## Table of surface energy and density of states near the Fermi level for films with (110) faces

The following table gives calculated surface energy and density of states near the Fermi level for 13 films with (110) faces. The calculations used PBE as implemented in VASP.

| crystal | crystal structure | film | surface energy (J/m²) | DOS within 0.2 eV of the Fermi level (states/eV per atom) |
|---|---|---|---|---|
| Ta(110) | bcc | 7.0 Å | 2.355 | 1.341 |
| LaMg(110) | CsCl type | 11.2 Å | 0.797 | 1.144 |
| CoNiW2(110) | Pmmm | 8.7 Å | 2.638 | 1.079 |
| FeCo3B2(110) | Fmm2 | 3.6 Å | 2.467 | 0.798 |
| AlCu2Mo(110) | P4/mmm | 5.9 Å | 1.782 | 0.689 |
| Cd2Ni3Sn2(110) | C2/m | 8.0 Å | 0.908 | 0.663 |
| InNi2Sn(110) | Heusler | 6.7 Å | 0.611 | 0.591 |
| IrSn4(110) | Ccce | 5.6 Å | 0.496 | 0.560 |
| AlCo(110) | CsCl type | 22.2 Å | 2.118 | 0.490 |
| MgHg2(110) | I4/mmm | 5.5 Å | 0.288 | 0.399 |
| Au2PbP2(110) | Cmcm | 9.5 Å | 0.352 | 0.342 |
| TiTaNbC3(110) | I4mm | 6.7 Å | 1.468 | 0.246 |
| BaMg2N2(110) | P2/m | 5.4 Å | -0.006 | 0.118 |

Of all entries, the highest surface energy belongs to CoNiW2(110) (2.638 J/m²) and the lowest surface energy to BaMg2N2(110) (-0.006 J/m²). The surface energy and the density of states near the Fermi level tend to rise together in this table. One departure from the trend concerns AlCo(110) and LaMg(110). The surface energy is 2.118 J/m² for AlCo(110) and 0.797 J/m² for LaMg(110), while the density of states near the Fermi level is 0.490 states/eV per atom and 1.144 states/eV per atom respectively, so the density of states near the Fermi level of AlCo(110) is lower. Averaged over the 3 crystals that contain cobalt, the surface energy is 2.408 J/m², compared with 0.905 J/m² for the remaining entries.